We calculated the electron affinity, ionisation energy, mean nearest-neighbour distance and minimum direct gap of 10 films with (11-20) faces that contain chlorine with r2SCAN, using VASP, and collect the results here.

```
crystal,crystal structure,film,electron affinity (eV),ionisation energy (eV),mean nearest-neighbour distance (Å),minimum direct gap (eV)
CsClO3(11-20),R3m,12.7 Å,0.8,6.636,1.824,5.844
KClO3(11-20),R3m,11.4 Å,0.9,6.780,1.750,5.861
Cs3BrCl2(11-20),P-3m1,9.9 Å,0.9,5.495,3.420,4.612
Ba2PCl(11-20),R-3m,9.2 Å,1.5,3.015,3.075,1.530
CsGeCl3(11-20),R3m,3.9 Å,2.0,5.924,2.573,3.932
Ba2TlPCl2(11-20),P-6m2,8.9 Å,2.2,2.845,3.023,0.698
PbClF(11-20),P6_3/mmc,4.3 Å,2.7,7.186,2.448,4.524
Mg2PCl(11-20),P-6m2,6.7 Å,2.9,5.006,2.531,2.229
Cd2PCl(11-20),P3m1,4.3 Å,3.6,5.823,2.469,2.595
MgCdAsCl(11-20),P3m1,6.6 Å,4.2,5.234,2.488,1.022
```

In this table, Cs3BrCl2(11-20) has the largest mean nearest-neighbour distance, at 3.420 Å, and KClO3(11-20) the smallest, at 1.750 Å. The mean nearest-neighbour distance and the ionisation energy tend to move in opposite directions, so a larger mean nearest-neighbour distance usually comes with a lower ionisation energy. The trend does not hold for Cs3BrCl2(11-20) and Ba2TlPCl2(11-20). With 3.420 Å against 3.023 Å, Cs3BrCl2(11-20) has the larger mean nearest-neighbour distance, and still its ionisation energy, at 5.495 eV, is higher than that of Ba2TlPCl2(11-20), at 2.845 eV. For PbClF(11-20) and MgCdAsCl(11-20), the mean nearest-neighbour distance hardly differs (2.448 Å against 2.488 Å), whereas the ionisation energy does (7.186 eV against 5.234 eV).